Crystals that contain tellurium compared by effective electron mass and effective hole mass

I calculated the effective electron mass and effective hole mass for 8 crystals that contain tellurium with PBEsol, using CP2K, and put the results in the table below. For the geometries, I used structures that had already been relaxed with r2SCAN, a different method. The mean atomic mass column comes straight from the formula, not from the calculations.

```
crystal            electron mass (mₑ)  hole mass (mₑ)  mean atomic mass (u)
SrPtTeO6 (P312)                 2.304           2.890                  56.3
Cs2TeICl5 (I4mm)                0.566           1.839                  77.5
CaTeO4 (Cmcm)                   0.476           2.835                  38.6
MgPb2TeO6 (Fm-3m)               0.459           0.619                  66.2
CdHgPbTe2Se (Cm)                0.203           0.556                 142.4
Zn3Te2S (Cmc2_1)                0.099           0.278                  80.6
Zn2CdTe3 (Cmc2_1)               0.065           0.177                 104.3
MgCd6Te6Se (Cm)                 0.060           0.155                 110.2
```

As a rule, a larger effective hole mass goes along with a larger effective electron mass in this table, though it doesn't hold for every pair. A case that breaks the pattern is CaTeO4. Its effective hole mass is larger than that of Cs2TeICl5 (2.835 mₑ vs. 1.839 mₑ), and still its effective electron mass is smaller, 0.476 mₑ against 0.566 mₑ for Cs2TeICl5.

For the 3 crystals that contain oxygen, the mean effective electron mass is 1.080 mₑ. For all the others it is 0.199 mₑ. The largest effective electron mass here belongs to SrPtTeO6, at 2.304 mₑ. The smallest effective electron mass belongs to MgCd6Te6Se, at 0.060 mₑ. A similar effective hole mass doesn't mean a similar effective electron mass here. SrPtTeO6 and CaTeO4 have 2.890 mₑ and 2.835 mₑ, but 2.304 mₑ and 0.476 mₑ.

These results don't settle whether all of the crystals can be made. Some are known only from calculations.